The table lists formation energy, mean nearest-neighbour distance, effective hole mass and effective electron mass for 10 crystals of three elements. All values were calculated with PBE+D3(BJ) in VASP 6.6.1.

| crystal | structure | formation energy (eV/atom) | mean nearest-neighbour distance (Å) | hole mass (mₑ) | electron mass (mₑ) |
|---|---|---|---|---|---|
| Be2Br3Cl | Cm | -1.251 | 2.107 | 3.32 | 0.382 |
| SrSbSe3 | R-3 | -0.768 | 2.637 | 1.21 | 0.710 |
| MgZnBr4 | P2/m | -1.371 | 2.639 | 1.12 | 0.348 |
| WMoS4 | Pmma | -0.979 | 2.401 | 0.68 | 0.593 |
| ZrZnI6 | R3 | -1.063 | 2.846 | 0.65 | 0.635 |
| GaInS3 | R3c | -0.636 | 2.416 | 0.64 | 0.069 |
| Ti2Sn3S10 | C2/m | -0.846 | 2.470 | 0.60 | 0.906 |
| Sn5Se2S8 | P-3m1 | -0.489 | 2.606 | 0.45 | 0.374 |
| Ga4SeS3 | P3m1 | -0.673 | 2.375 | 0.36 | 0.175 |
| GaInS2 | R3m | -0.623 | 2.441 | 0.31 | 0.166 |

In most cases, the effective hole mass is smaller when the formation energy is higher. This is a tendency, not a law. Take SrSbSe3 and ZrZnI6. SrSbSe3 has the higher formation energy, -0.768 eV/atom against -1.063 eV/atom. But its effective hole mass is larger, 1.21 mₑ against 0.65 mₑ.

Formation energy spans from -1.371 eV/atom for MgZnBr4 to -0.489 eV/atom for Sn5Se2S8. So Sn5Se2S8 has the highest formation energy and MgZnBr4 the lowest formation energy. The 6 crystals that contain sulfur have a mean formation energy of -0.708 eV/atom. The others average -1.113 eV/atom.